### Lattice parameters a for a set of crystals of space group P6/mmm that contain gallium

Using the unnamed code with r2SCAN, we obtained the lattice parameters a of 12 crystals of space group P6/mmm that contain gallium, listed below. The mean atomic mass comes from the formula alone and needs no calculation.

<table>
<tr><th>crystal</th><th>mean atomic mass (u)</th><th>a (Å)</th></tr>
<tr><td>YGa2</td><td>76.1</td><td>4.1725</td></tr>
<tr><td>TbYGa4</td><td>87.8</td><td>4.1832</td></tr>
<tr><td>LaGa2</td><td>92.8</td><td>4.2944</td></tr>
<tr><td>SrGa2</td><td>75.7</td><td>4.3175</td></tr>
<tr><td>TiGa2</td><td>62.4</td><td>4.3184</td></tr>
<tr><td>BaGa2</td><td>92.3</td><td>4.4100</td></tr>
<tr><td>GaRu3Ge2</td><td>86.4</td><td>5.3453</td></tr>
<tr><td>LaGa3Pd2</td><td>93.5</td><td>5.4313</td></tr>
<tr><td>SrGa2Ir3</td><td>134.0</td><td>5.6040</td></tr>
<tr><td>SrGa2Pt3</td><td>135.4</td><td>5.6666</td></tr>
<tr><td>SrGa2Ag3</td><td>91.8</td><td>5.7890</td></tr>
<tr><td>SrGa2Au3</td><td>136.3</td><td>5.9568</td></tr>
</table>

Crystals with a larger lattice parameter a tend to have a higher mean atomic mass as well. Compare GaRu3Ge2 and LaGa2: the lattice parameter a is larger for GaRu3Ge2 (5.3453 Å against 4.2944 Å), while the mean atomic mass of GaRu3Ge2 is lower (86.4 u against 92.8 u). For LaGa2 and TiGa2, the lattice parameter a is almost the same (4.2944 Å and 4.3184 Å), while the mean atomic mass differs markedly (92.8 u and 62.4 u).